Table of minimum direct gaps for crystals that contain strontium

Here we look at 8 crystals that contain strontium. Their minimum direct gaps were calculated in VASP 6.6.1 with vdW-DF-cx, and the table below shows the results. The crystal structures used here had been relaxed beforehand with r2SCAN. The mean atomic mass is included for comparison. It follows from the formula rather than from any calculation.

| crystal | mean atomic mass (u) | minimum direct gap (eV) |
|---|---|---|
| Sr2PdO3 (Immm) | 54.94 | 0.51 |
| SrBi2O6 (P-31m) | 66.84 | 1.65 |
| BaSr2Ti3O9 (P4/mmm) | 40.01 | 2.07 |
| Sr3HfTiO7 (I4mm) | 50.10 | 2.10 |
| Sr3HfGeO7 (I4mm) | 52.16 | 3.21 |
| SrHfSnPbO6 (Pmmm) | 68.80 | 3.48 |
| BaSrHfSnO6 (Pmmm) | 61.81 | 3.61 |
| SrCa2P2O8 (R-3m) | 27.52 | 5.50 |

The minimum direct gap ranges from 0.51 eV for Sr2PdO3 up to 5.50 eV for SrCa2P2O8. Knowing the mean atomic mass of a crystal here tells you little about its minimum direct gap, since the two show no clear connection.

Keep in mind that these calculations say nothing about whether every crystal here can be made, and some are known only on paper.